Volume per atom and density of crystals that contain mercury

For 11 crystals that contain mercury, we calculated the volume per atom and density with PET-OMAD-S+D3(BJ), using UPET. The results are collected in the table below. No calculation was needed for the mean atomic mass, which is given by the formula.

```
crystal     structure  mean atomic mass (u)  volume per atom (Å³)  density (g/cm³)
ZnCd3HgTe5         Cm                124.12                31.728            6.496
Hg5Te3Se2       I-4m2                154.37                31.120            8.237
ZnHg2Te3         Imm2                141.56                31.021            7.578
ZnCdHgTe3        Imm2                126.86                30.978            6.800
ZnHgTeSe         P3m1                118.14                27.257            7.197
Hg3TeS2          P3m1                132.25                27.246            8.060
BaHgCl2F2        R-3m                 74.47                23.848            5.185
MgCdHgS3         P3m1                 72.25                23.454            5.115
ZnCdHg2S4        Amm2                 88.40                22.811            6.435
ZnCd2HgS4        P3m1                 77.38                22.752            5.647
Sr2HgB2O6        R-3m                 44.86                12.631            5.897
```

As a rule, the mean atomic mass tends to be higher where the volume per atom is larger. An example that does not fit is ZnCd3HgTe5, whose volume per atom (31.728 Å³) is larger than that of ZnHg2Te3 (31.021 Å³), although its mean atomic mass (124.12 u) is lower than that of ZnHg2Te3 (141.56 u). Comparing BaHgCl2F2 with ZnCdHg2S4 gives another case of this kind. The volume per atom is larger for BaHgCl2F2, 23.848 Å³ against 22.811 Å³ for ZnCdHg2S4, but the mean atomic mass of BaHgCl2F2, at 74.47 u, is lower than the 88.40 u found for ZnCdHg2S4. Of all entries, ZnCd3HgTe5 has the largest volume per atom (31.728 Å³), while Sr2HgB2O6 has the smallest (12.631 Å³).